## Calculated values of minimum optical phonon frequency and volume per atom for crystals that contain aluminium

The table reports minimum optical phonon frequency and volume per atom for 21 crystals that contain aluminium. These values were not measured but calculated, with PW91 in SIESTA 5.4.2. It should be kept in mind that the mean atomic mass follows from the formula and is not a calculated result.

```
crystal       structure  mean atomic mass (u)  min. optical phonon at Γ (cm⁻¹)  volume per atom (Å³)
AlIn3BiAs3         Amm2                100.65                               19                  30.7
AlIn2SbAs2        I-4m2                 88.04                               42                  29.7
AlSb           wurtzite                 74.37                               48                  30.5
Al4As3P              Cm                 45.46                               79                  23.1
Al2CuAg            Imm2                 56.34                               96                  15.4
Lu2MgAl         Heusler                100.31                              103                  23.2
LaAl2       cubic Laves                 64.29                              105                  22.7
ScZnAlPd          F-43m                 60.93                              111                  16.3
LuAl2       cubic Laves                 76.31                              112                  19.3
TaAlWC              R3m                100.95                              120                  14.3
Al2NiRh          P4/mmm                 53.89                              148                  12.9
MgAlIr2         Heusler                108.93                              148                  14.3
TiAlWC              R3m                 67.67                              149                  13.8
Al2NiRu          P4/mmm                 53.43                              163                  12.9
TiAl2Cu          P4/mmm                 41.34                              174                  14.8
Al2O3              C2/m                 20.39                              177                   9.7
AlInO3              R3m                 37.96                              178                  11.4
MgAlRh2         Heusler                 64.28                              188                  14.3
TiAl3            I4/mmm                 32.20                              192                  16.0
ScAlO3              R3c                 23.99                              231                  10.0
AlN            wurtzite                 20.49                              237                  10.7
```

Crystals with a higher minimum optical phonon frequency tend to have a smaller volume per atom. An exception to this tendency is provided by TiAl3 and Al2NiRh: TiAl3 has the higher minimum optical phonon frequency of the two (192 cm⁻¹ against 148 cm⁻¹), yet its volume per atom (16.0 Å³) is larger than that of Al2NiRh (12.9 Å³). Values of the minimum optical phonon frequency range from 19 cm⁻¹ for AlIn3BiAs3 to 237 cm⁻¹ for AlN. A mean minimum optical phonon frequency of 47 cm⁻¹ is obtained for the 3 crystals that contain arsenic, and one of 149 cm⁻¹ for the rest.